# Results for crystals that contain ruthenium: bulk modulus and density of states near the Fermi level

Listed here are the bulk modulus and density of states near the Fermi level of 11 crystals that contain ruthenium. Each value was computed with PBEsol in the unnamed code.

```
crystal,structure,bulk modulus (GPa),DOS within 0.2 eV of the Fermi level (states/eV per atom)
Pt3Ru2,R-3m,305,1.04
TaRuWC,P-6m2,304,0.54
NbRu4Mo,C2/m,282,1.20
TaNb3Ru4,Cmmm,259,0.85
TaNb2Ru3,P4/mmm,254,0.99
NbCuRhRu,P4mm,245,0.42
TiTaRhRu,P4mm,244,0.80
AlCuIrRu,P3m1,225,0.65
Ta3GaRu2,P4/mmm,207,0.66
MgRu2,cubic Laves,180,1.32
NiRu2Si6,I4/mmm,176,0.45
```

The bulk modulus is highest for Pt3Ru2 (305 GPa) and lowest for NiRu2Si6 (176 GPa). The bulk modulus does not follow the density of states near the Fermi level in any clear way.